Films that contain arsenic: ionisation energy, band gap and electron affinity

Here are 10 films that contain arsenic with their ionisation energy, band gap and electron affinity. The values come from PBE calculations run in GPAW. For the geometries, I used structures that had already been relaxed with PBEsol, a different method.

\begin{tabular}{lrrrrr}
\hline
crystal & crystal structure & film & ionisation energy (eV) & band gap (eV) & electron affinity (eV) \\
\hline
Ga2SbAs(11-20) & R3m & 10.4 Å & 4.664 & 0.51 & 4.2 \\
AlIn2Sb2As(11-20) & P3m1 & 4.4 Å & 4.834 & 1.41 & 3.4 \\
GaAs(10-10) & – & 10 Å, As at the surface & 4.846 & 1.09 & 3.8 \\
CdGeAs2(110) & I-42d & 16.8 Å & 4.916 & 0.57 & 4.3 \\
GaInAs2(100) & Pmn2\_1 & 6.2 Å & 4.918 & 0.50 & 4.4 \\
Ga3As2P(10-10) & P6\_3mc & 10.2 Å & 4.923 & 1.03 & 3.9 \\
AlInAsP(010) & Pm & 18.4 Å & 5.095 & 0.99 & 4.1 \\
BAs(110) & zinc blende & 8.5 Å & 5.170 & 0.42 & 4.8 \\
Al2AsP(010) & Pmc2\_1 & 6.8 Å & 5.328 & 1.41 & 3.9 \\
Ga2AsP(11-20) & R3m & 3.9 Å & 5.393 & 1.72 & 3.7 \\
\hline
\end{tabular}

The largest electron affinity here belongs to BAs(110), at 4.8 eV. The smallest electron affinity belongs to AlIn2Sb2As(11-20), at 3.4 eV. As a rule, a larger band gap goes along with a smaller electron affinity in this table, though it doesn't hold for every pair.

Al2AsP(010) doesn't fit that tendency. Its band gap is larger than that of GaAs(10-10) (1.41 eV against 1.09 eV), yet its electron affinity is larger (3.9 eV against 3.8 eV). The 3 crystals that contain aluminium have a mean electron affinity of 3.8 eV. The rest come to 4.2 eV.